Below are 9 crystals of space group C2/m that contain germanium with their volume per atom and density. The values come from r2SCAN calculations run in VASP. The mean atomic mass is given for reference. It is derived from the formula, not computed.

```
crystal,volume per atom (Å³),density (g/cm³),mean atomic mass (u)
NbWSi2Ge2,14.8,8.95,79.7
Zr2SiGe,18.8,6.24,70.8
GeSiC2,12.0,4.31,31.2
Ba2Ni5Ge4,19.1,6.77,78.1
MnCr3Co4Ge4,12.6,8.07,61.4
Ge7TeSe6,22.8,5.77,79.3
Ba3Ge7Pb2,27.5,6.71,111.2
Si3Ge,20.7,3.15,39.2
Ta6WGe7,17.6,12.01,127.0
```

The mean atomic mass mostly follows the density. A higher density usually comes with a higher mean atomic mass. Compare MnCr3Co4Ge4 with Ge7TeSe6. With 8.07 g/cm³ against 5.77 g/cm³, MnCr3Co4Ge4 has the higher density. Its mean atomic mass, however, is lower, at 61.4 u against 79.3 u. On average, the atoms of Ge7TeSe6 weigh more than those of MnCr3Co4Ge4. It is still the less dense of the two, since each of its atoms occupies 22.8 Å³, while those of MnCr3Co4Ge4 occupy 12.6 Å³. Among these crystals, Ta6WGe7 has the highest density (12.01 g/cm³) and Si3Ge the lowest density (3.15 g/cm³).